## Maximum gap near the Fermi level, change in volume per atom and substitution energy across a set of selenium-doped crystals

Here we look at 9 selenium-doped crystals. For each one, the maximum gap near the Fermi level, change in volume per atom and substitution energy were computed with r2SCAN+rVV10, using the unnamed code, and the results are collected in the table.

| crystal | crystal structure | defect | max. gap near the Fermi level (eV) | change in volume (%) | substitution energy (eV) |
|---|---|---|---|---|---|
| HgTe | zinc blende | Se-doped, cell of 32 atoms | 0.399 | -1.05 | 1.41 |
| ZnS | R3m | Se-doped, cell of 30 atoms | 1.540 | 2.33 | 3.95 |
| SnSb2Te4 | R-3m | Se-doped, cell of 28 atoms | 0.413 | -1.01 | -0.11 |
| CdSiP2 | I-42d | Se-doped, cell of 40 atoms | 1.379 | 0.21 | 2.26 |
| WMoTe4 | P-6m2 | Se-doped, cell of 24 atoms | 0.908 | -1.10 | -0.68 |
| CaV2O6 | C2/m | Se-doped, cell of 54 atoms | 1.902 | 4.56 | 3.40 |
| SnS2 | CdI2 type | Se-doped, cell of 27 atoms | 1.711 | -0.71 | 2.58 |
| Sb2S3 | Pnma | Se-doped, cell of 40 atoms | 0.494 | -0.32 | 2.23 |
| BaLiP | P-62m | Se-doped, cell of 27 atoms | 1.041 | 0.20 | -0.44 |

Of all the crystals listed, Se-doped CaV2O6 has the largest maximum gap near the Fermi level and Se-doped HgTe the smallest maximum gap near the Fermi level, with 1.902 eV and 0.399 eV. In this table, change in volume per atom and maximum gap near the Fermi level tend to move in the same direction, with a larger change in volume per atom in most cases pairing with a larger maximum gap near the Fermi level. The trend breaks for Se-doped SnSb2Te4 and Se-doped WMoTe4: Se-doped SnSb2Te4 has a larger change in volume per atom (-1.01 %, against -1.10 % for Se-doped WMoTe4), but the maximum gap near the Fermi level of Se-doped SnSb2Te4 is smaller, at 0.413 eV against 0.908 eV. Splitting the table helps here. Crystals that contain tellurium, 3 in all, average 0.573 eV in maximum gap near the Fermi level, and the rest average 1.345 eV.